## Crystals of space group Pmm2 that contain bismuth: calculated density of states near the Fermi level, degree of spin polarisation near the Fermi level and net spin moment per atom

Calculations with VASP at the PBEsol level yielded the density of states near the Fermi level, degree of spin polarisation near the Fermi level and net spin moment per atom reported below for 6 crystals of space group Pmm2 that contain bismuth. The column of mean atomic masses is derived from the formulas and is not a result of the calculations.

| crystal | DOS within 0.2 eV of the Fermi level (states/eV per atom) | degree of spin polarisation (%) | mean atomic mass (u) | net moment per atom (μB) |
|---|---|---|---|---|
| CaMn2CdBi4 | 0.53 | 2 | 137 | 0.0 |
| V2AuBiO6 | 0.39 | 46 | 60 | 0.1 |
| In2Co3Cu3Bi2 | 0.50 | 34 | 102 | 0.2 |
| In2Co3Ag3Bi2 | 0.54 | 37 | 115 | 0.2 |
| Cr2TlBiO6 | 0.45 | 100 | 61 | 0.4 |
| Cr2AuBiO6 | 0.34 | 99 | 61 | 0.4 |

For the 3 crystals that contain oxygen, the mean net spin moment per atom amounts to 0.3 μB, whereas the other crystals have a mean of 0.1 μB. Across the table, the net spin moment per atom generally follows the degree of spin polarisation near the Fermi level: where the degree of spin polarisation near the Fermi level is higher, the net spin moment per atom is usually larger too. This trend does not hold for every pair, however. Of V2AuBiO6 and In2Co3Cu3Bi2, V2AuBiO6 has the higher degree of spin polarisation near the Fermi level (46 % against 34 %), yet its net spin moment per atom (0.1 μB) is smaller than that of In2Co3Cu3Bi2 (0.2 μB).